### Results for copper-doped crystals that contain cobalt: substitution energy and change in volume per atom

All values below come from MACE-MPA-0 calculations in MACE and give the substitution energy and change in volume per atom of 10 copper-doped crystals that contain cobalt.

| crystal | crystal structure | defect | substitution energy (eV) | change in volume (%) |
|---|---|---|---|---|
| Al2GaCo3 | P4/mmm | Cu-doped, cell of 24 atoms | 0.98 | -0.4 |
| Co3Mo | P6_3/mmc | Cu-doped, cell of 24 atoms | 0.59 | 0.5 |
| CoRu | P4/mmm | Cu-doped, cell of 32 atoms | 0.06 | -0.3 |
| Co3Ni2Si10 | C2/m | Cu-doped, cell of 30 atoms | 1.99 | 1.0 |
| Co3NiSi4 | R3 | Cu-doped, cell of 32 atoms | 1.46 | 0.5 |
| Fe3Co2Ni | P4/mmm | Cu-doped, cell of 24 atoms | 0.49 | 0.5 |
| MnGaCo2 | Heusler | Cu-doped, cell of 32 atoms | 0.87 | 0.0 |
| MnAlCo2 | Heusler | Cu-doped, cell of 32 atoms | 0.84 | -0.1 |
| CoSi | P2_13 | Cu-doped, cell of 32 atoms | 1.64 | 0.7 |
| CoNi3Si8 | P4/mmm | Cu-doped, cell of 48 atoms | 1.97 | 0.8 |

The change in volume per atom is largest for Cu-doped Co3Ni2Si10, at 1.0 %, and smallest for Cu-doped Al2GaCo3, at -0.4 %. As a rule, where the substitution energy is higher, the change in volume per atom is larger too.

Exceptions exist, among them Cu-doped Al2GaCo3 and Cu-doped Fe3Co2Ni. The substitution energy of Cu-doped Al2GaCo3 is higher (0.98 eV versus 0.49 eV), while its change in volume per atom is smaller (-0.4 % versus 0.5 %). Splitting the table gives a mean change in volume per atom of 0.8 % for the 4 crystals that contain silicon and 0.0 % for the rest. Each defect is neutral. Atoms removed or added are exchanged with the pure elements.